Table of maximum shift of a host atom, defect formation energy and outward shift of the neighbours for point defects in crystals that contain tantalum

For 10 point defects in crystals that contain tantalum, the maximum shift of a host atom, defect formation energy and outward shift of the neighbours were calculated with PET-OMAD-S using UPET. The results are given in the table.

```json
[
  {"crystal": "TaRu3", "crystal structure": "Cu3Au type", "defect": "Ta-on-Ru antisite, cell of 32 atoms", "max. shift of a host atom (Å)": 0.146, "defect formation energy (eV)": 0.962, "mean outward shift of neighbours (Å)": 0.042},
  {"crystal": "HfTaN2", "crystal structure": "P-6m2", "defect": "Ta vacancy, cell of 35 atoms", "max. shift of a host atom (Å)": 0.124, "defect formation energy (eV)": 2.256, "mean outward shift of neighbours (Å)": 0.109},
  {"crystal": "TaNb4N5", "crystal structure": "P-6m2", "defect": "Ta vacancy, cell of 39 atoms", "max. shift of a host atom (Å)": 0.138, "defect formation energy (eV)": 3.015, "mean outward shift of neighbours (Å)": 0.089},
  {"crystal": "TaNb3P4", "crystal structure": "Cm", "defect": "Ta-on-Nb antisite (site 2 of 3), cell of 24 atoms", "max. shift of a host atom (Å)": 0.005, "defect formation energy (eV)": 0.129, "mean outward shift of neighbours (Å)": -0.003},
  {"crystal": "HfTa2NbC3", "crystal structure": "R3m", "defect": "Ta vacancy (6-fold site), cell of 27 atoms", "max. shift of a host atom (Å)": 0.086, "defect formation energy (eV)": 6.470, "mean outward shift of neighbours (Å)": 0.044},
  {"crystal": "Ta6Nb", "crystal structure": "R-3", "defect": "Nb-on-Ta antisite, cell of 35 atoms", "max. shift of a host atom (Å)": 0.016, "defect formation energy (eV)": -0.001, "mean outward shift of neighbours (Å)": -0.011},
  {"crystal": "Ti2TaAl5", "crystal structure": "P4/mmm", "defect": "Ta vacancy, cell of 31 atoms", "max. shift of a host atom (Å)": 0.075, "defect formation energy (eV)": 1.337, "mean outward shift of neighbours (Å)": -0.041},
  {"crystal": "TiTaC", "crystal structure": "Imma", "defect": "Ta vacancy, cell of 23 atoms", "max. shift of a host atom (Å)": 0.105, "defect formation energy (eV)": 4.526, "mean outward shift of neighbours (Å)": 0.013},
  {"crystal": "Ta6CN2", "crystal structure": "P312", "defect": "N vacancy (site 2 of 2), cell of 26 atoms", "max. shift of a host atom (Å)": 0.036, "defect formation energy (eV)": 3.851, "mean outward shift of neighbours (Å)": -0.003},
  {"crystal": "Hf2Ta3C5", "crystal structure": "R-3m", "defect": "Ta vacancy (site 2 of 2), cell of 29 atoms", "max. shift of a host atom (Å)": 0.061, "defect formation energy (eV)": 4.994, "mean outward shift of neighbours (Å)": 0.024}
]
```

Crystals with a larger maximum shift of a host atom tend to have a larger outward shift of the neighbours, although not without exception. The Ta vacancy in Ti2TaAl5 and the Ta-on-Nb antisite in TaNb3P4 do not follow this trend. The Ta vacancy in Ti2TaAl5 has the larger maximum shift of a host atom (0.075 Å against 0.005 Å), but its outward shift of the neighbours is smaller (-0.041 Å against -0.003 Å). Grouping the table by whether the crystals contain nitrogen gives a mean outward shift of the neighbours of 0.065 Å for those 3 crystals and 0.010 Å for the others.